# Densities of states near the Fermi level across crystals of space group Pmm2 that contain silicon

What follows is a table of 10 crystals of space group Pmm2 that contain silicon. The densities of states near the Fermi level in it were calculated at the HSE06 level with the unnamed code. Before these calculations, the structures had been relaxed with a different method, r2SCAN. Only the mean atomic mass is not a result of the calculations, since it is just the formula weight divided by the number of atoms.

<table>
<tr><th>crystal</th><th>mean atomic mass (u)</th><th>DOS within 0.2 eV of the Fermi level (states/eV per atom)</th></tr>
<tr><td>Ti2NbMoSi4</td><td>49.62</td><td>0.43</td></tr>
<tr><td>Ti2VWSi4</td><td>55.36</td><td>0.42</td></tr>
<tr><td>Ti2VMoSi4</td><td>44.37</td><td>0.41</td></tr>
<tr><td>NbV2WSi4</td><td>61.37</td><td>0.40</td></tr>
<tr><td>Ti2WMoSi4</td><td>60.98</td><td>0.38</td></tr>
<tr><td>HfTi2WSi4</td><td>71.30</td><td>0.37</td></tr>
<tr><td>VWSiC</td><td>68.72</td><td>0.35</td></tr>
<tr><td>Ta2NbWSi4</td><td>93.87</td><td>0.34</td></tr>
<tr><td>Ti2TaWSi4</td><td>71.61</td><td>0.33</td></tr>
<tr><td>NbWSiC</td><td>79.21</td><td>0.31</td></tr>
</table>

On the whole, density of states near the Fermi level and mean atomic mass move in opposite directions here. Where the density of states near the Fermi level is higher, the mean atomic mass is usually lower. For Ti2NbMoSi4 and Ti2VMoSi4, the density of states near the Fermi level is 0.43 states/eV per atom and 0.41 states/eV per atom, and the mean atomic mass is 49.62 u and 44.37 u. Here the crystal with the higher density of states near the Fermi level has the higher mean atomic mass, against the tendency. In this set, Ti2NbMoSi4 has the highest density of states near the Fermi level, 0.43 states/eV per atom, and NbWSiC the lowest, 0.31 states/eV per atom.